## Calculated gap between filled and empty levels and maximum atomic spin moment for point defects in crystals that contain carbon

Below are 6 point defects in crystals that contain carbon. For each one, the table gives gap between filled and empty levels and maximum atomic spin moment. The values come from PBE calculations in GPAW.

```
crystal  crystal structure                                                                defect  gap between filled and empty levels (eV)  max. spin moment of an atom (μB)
TiSi5C6               P3m1                                                               16.7% B                                      0.00                             0.403
LiC                   Immm   Al-doped, −1.5% biaxial strain in the (100) plane, cell of 32 atoms                                      0.00                             0.058
Rb2PdC2              P-3m1  P-doped, −0.75% biaxial strain in the (0001) plane, cell of 30 atoms                                      0.00                             0.079
GeC               wurtzite                                            Co-doped, cell of 48 atoms                                      0.09                             0.661
C                        –                                                        3.12% P, sheet                                      0.18                             0.052
TiSiC2                P3m1                                                               6.25% B                                      0.22                             0.240
```

Gap between filled and empty levels does not tell us much about maximum atomic spin moment here. There is no clear pattern.